Crystals of the WC type compared by lattice parameter c, formation energy and mean nearest-neighbour distance

Below are lattice parameter c, formation energy and mean nearest-neighbour distance of 14 crystals of the WC type. None of the values is measured. They were computed in SevenNet with SevenNet-l3i5. Unlike the other columns, the mean atomic mass is taken from the formula.

| crystal | c (Å) | formation energy (eV/atom) | mean atomic mass (u) | mean nearest-neighbour distance (Å) |
|---|---|---|---|---|
| SnTe | 4.08 | −0.180 | 123.2 | 3.22 |
| AlAg | 4.34 | −0.053 | 67.4 | 2.78 |
| CuPt | 4.29 | −0.137 | 129.3 | 2.67 |
| CuRh | 4.25 | 0.058 | 83.2 | 2.63 |
| AlRh | 3.81 | −0.866 | 64.9 | 2.56 |
| SnC | 3.09 | 1.539 | 65.4 | 2.48 |
| MoP | 3.19 | −0.705 | 63.5 | 2.46 |
| ScN | 2.83 | −1.472 | 29.5 | 2.28 |
| NbN | 2.90 | −1.108 | 53.5 | 2.25 |
| TaN | 2.90 | −1.182 | 97.5 | 2.24 |
| BP | 2.54 | 1.023 | 20.9 | 2.21 |
| WC | 2.85 | −0.206 | 97.9 | 2.21 |
| WN | 2.91 | −0.124 | 98.9 | 2.21 |
| VN | 2.65 | −1.195 | 32.5 | 2.06 |

SnTe has the largest mean nearest-neighbour distance in the table: 3.22 Å. VN has the smallest: 2.06 Å. The trend is positive. A larger mean nearest-neighbour distance usually comes with a larger lattice parameter c. Compare ScN with WN. The mean nearest-neighbour distance of ScN is larger, at 2.28 Å against 2.21 Å. The lattice parameter c of ScN is smaller, at 2.83 Å against 2.91 Å. This breaks the trend. Down one group: VN 2.06 Å, NbN 2.25 Å, TaN 2.24 Å. The mean nearest-neighbour distance does not change in one direction throughout.